**Computed lattice parameter a, formation energy and density of crystals of space group P3m1 that contain sulfur**

The table below contains 13 crystals of space group P3m1 that contain sulfur. For each of them it gives the lattice parameter a, formation energy and density, which were calculated with LDA using SIESTA.

| crystal | a (Å) | formation energy (eV/atom) | density (g/cm³) |
|---|---|---|---|
| CdPbS2 | 4.138 | −0.50 | 5.575 |
| Ga4TeSe2S | 3.777 | −0.53 | 5.162 |
| TiSn2SeS5 | 3.593 | −0.79 | 4.589 |
| Ti2TeSeS2 | 3.397 | −1.13 | 4.902 |
| Hg6SeS5 | 4.148 | −0.31 | 7.892 |
| Au8TeSe4S3 | 4.310 | 0.27 | 9.330 |
| Pt3ReSe7S | 3.683 | −0.27 | 9.549 |
| Tl8TeSe4S3 | 4.125 | −0.16 | 7.575 |
| MgZnHgS3 | 3.951 | −0.90 | 4.872 |
| CdHgSeS | 4.194 | −0.44 | 6.729 |
| TiMoSe2S2 | 3.272 | −1.08 | 5.420 |
| Zr4Se5S3 | 3.589 | −1.42 | 5.328 |
| NbMoSeS3 | 3.243 | −1.14 | 5.531 |

In most cases, a crystal whose formation energy is higher also has a lattice parameter a that is larger, although there are exceptions. Pt3ReSe7S and CdPbS2 go against this tendency. The formation energy of Pt3ReSe7S (−0.27 eV/atom) is higher than that of CdPbS2 (−0.50 eV/atom), yet its lattice parameter a (3.683 Å) is smaller than the lattice parameter a of CdPbS2 (4.138 Å).

Tl8TeSe4S3 and CdHgSeS also go against the tendency. Of the two, Tl8TeSe4S3 has the higher formation energy (−0.16 eV/atom versus −0.44 eV/atom), and still its lattice parameter a is smaller, with 4.125 Å for Tl8TeSe4S3 against 4.194 Å for CdHgSeS. Of all crystals in the table, Au8TeSe4S3 has the largest lattice parameter a (4.310 Å) and NbMoSeS3 the smallest (3.243 Å). If the table is split into the 3 crystals that contain titanium and the rest, the mean lattice parameter a is 3.421 Å for the first group and 3.916 Å for the second.

The calculations say nothing about whether all of these crystals can be made, and a few of them exist only on paper.